Calculated volume per atom and band gap for crystals that contain copper

Below you will find 12 crystals that contain copper. Their volume per atom and band gap were calculated with PBEsol+D3(BJ), and SIESTA 5.4.2 was the program used. The column with the mean atomic mass is worked out from the formula and is not an output of the calculations. Band gaps calculated with PBEsol+D3(BJ) are usually smaller than measured ones.

```
crystal,volume per atom (Å³),band gap (eV),mean atomic mass (u)
GaCuTe2 (I-42d),26.306,0.5,97.1
Zn2Cu4GeSnSe8 (C2),22.034,0.0,75.5
Cu2Se (Pn-3m),22.424,1.8,68.7
Cs2CuBiF6 (Fm-3m),17.592,1.2,65.2
CsCu3S2 (C2/m),17.808,0.8,64.6
Cu2S (Pn-3m),18.687,1.3,53.1
CuCl (zinc blende),18.314,1.1,49.5
CuCl (rock salt),15.165,0.9,49.5
CuCl (wurtzite),18.221,1.1,49.5
Cu3AsS4 (Pmn2_1),17.410,0.0,49.2
LiCuS (half-Heusler),13.240,1.2,34.2
MgCu2F12 (P-4m2),12.524,0.0,25.3
```

Compare Cs2CuBiF6 and Cu3AsS4: their volume per atom is nearly the same (17.592 Å³ and 17.410 Å³), but their band gap differs clearly (1.2 eV and 0.0 eV). In this set of crystals, the volume per atom does not tell us much about the band gap. The two show no clear connection.